The surface energy and mean nearest-neighbour distance of films that contain nickel

The table below holds the surface energy and mean nearest-neighbour distance of 9 films that contain nickel. All values were calculated with EAM in LAMMPS.

```
crystal          crystal structure    film  surface energy (J/m²)  mean nearest-neighbour distance (Å)
Fe3CoNiPd(010)                Amm2   5.6 Å                   1.72                                 2.51
FeNi(100)                   P4/nmm   7.5 Å                   1.98                                 2.42
Al3CoNi2(10-10)              P-3m1   3.5 Å                   2.79                                 2.44
NiCu2(010)                    Immm   7.0 Å                   2.46                                 2.50
Zr2Ni(101)                  I4/mcm   8.2 Å                   1.90                                 2.67
Al5Ni2(11-20)                 R-3m   7.1 Å                   1.35                                 2.51
TaNi2(110)                  I4/mmm   9.0 Å                   2.03                                 2.42
Al4Ni3(001)                   C2/m  13.6 Å                   1.64                                 2.39
Fe3Ni2Pt(100)                 Cmmm   7.2 Å                   2.11                                 2.49
```

No crystal in the table exceeds the surface energy of Al3CoNi2(10-10) (2.79 J/m²), and none falls below that of Al5Ni2(11-20) (1.35 J/m²). No evident pattern links the surface energy to the mean nearest-neighbour distance among these crystals.